This table reports the minimum optical phonon frequency and volume per atom of 13 crystals that contain nitrogen, calculated with PET-OMAD-S using UPET. Unlike the other columns, the mean atomic mass comes from the formula alone, not from the calculations.

```
crystal           mean atomic mass (u)  min. optical phonon at Γ (cm⁻¹)  volume per atom (Å³)
ScAl2Ga3N6 (Cm)                  32.68                            133.7                 11.51
Al2InP2N (I-4m2)                 40.79                             55.9                 17.73
Zr3Ge3N8 (R3)                    43.12                             99.3                 12.42
ScInN2 (P3m1)                    46.95                            115.3                 14.51
YScInN3 (P-3m1)                  48.45                             73.0                 12.63
Nb5C2N3 (R-3m)                   53.06                             85.8                 10.77
Y2InN3 (I4/mmm)                  55.78                            109.7                 13.79
AlSbAsN (P3m1)                   59.42                           -195.7                 20.46
Sr6CSN2 (P4/mmm)                 59.78                           -165.0                 24.30
TaMo3N4 (P2/m)                   65.60                           -149.7                 10.00
KAu2BN2 (I4/mmm)                 78.64                           -166.8                 14.85
AlIn3Sb3N (Pmm2)                 93.84                             33.6                 27.34
Ta2CN (P4/mmm)                   96.98                            -90.1                 10.69
```

The lowest minimum optical phonon frequency is found for AlSbAsN (-195.7 cm⁻¹), the highest minimum optical phonon frequency for ScAl2Ga3N6 (133.7 cm⁻¹). There is a general tendency for the minimum optical phonon frequency to be lower where the mean atomic mass is higher. An exception is Y2InN3: its mean atomic mass (55.78 u) is higher than that of Al2InP2N (40.79 u), yet its minimum optical phonon frequency, 109.7 cm⁻¹, is higher than that of Al2InP2N (55.9 cm⁻¹). Averaged over the 3 entries that contain scandium, the minimum optical phonon frequency is 107.3 cm⁻¹, whereas the remaining crystals average -38.3 cm⁻¹.

In the table of phonon frequencies, imaginary modes are listed as negative values. Their presence shows that the structure, as given, is not stable.